The table lists the mean nearest-neighbour distance and band gap of 13 crystals of space group I-4m2, calculated with revPBE+D3(BJ) in CP2K. Mean atomic masses were taken from the chemical formulas, not from the calculations.

```
crystal    mean nearest-neighbour distance (Å)  band gap (eV)  mean atomic mass (u)
Mg5TeSe4                                  2.59          2.017                 56.50
Ca4SbBr2N                                 2.69          1.674                 56.99
Ga4InP5                                   2.37          1.508                 54.86
Ge2CO2                                    1.85          1.492                 37.85
Al3Ga2As5                                 2.44          1.327                 59.50
Cd2PbSe2S                                 2.66          1.118                103.67
Ga4InN5                                   1.98          0.988                 46.37
GeSnO4                                    1.94          0.900                 42.56
Ga4InAs5                                  2.47          0.248                 76.83
Sn2CO2                                    2.05          0.225                 56.29
Pb2CO2                                    2.18          0.000                 91.68
Hg5TeSe4                                  2.69          0.000                144.64
Ga4InSb5                                  2.67          0.000                100.25
```

The series Ge2CO2 1.85 Å, Sn2CO2 2.05 Å, Pb2CO2 2.18 Å differed in one element only, taken down a group, and the mean nearest-neighbour distance grew at each step. The mean atomic mass mostly rose with the mean nearest-neighbour distance across the table.

Mg5TeSe4 and Pb2CO2 went against this tendency. Mg5TeSe4 had the larger mean nearest-neighbour distance (2.59 Å against 2.18 Å), yet its mean atomic mass (56.50 u) was lower than that of Pb2CO2 (91.68 u). A further departure was recorded for Ca4SbBr2N relative to Cd2PbSe2S. Its mean nearest-neighbour distance was larger (2.69 Å against 2.66 Å), and its mean atomic mass was nevertheless lower (56.99 u against 103.67 u). The mean nearest-neighbour distance hardly differed between Ca4SbBr2N (2.69 Å) and Ga4InSb5 (2.67 Å), while the mean atomic mass did: 56.99 u against 100.25 u.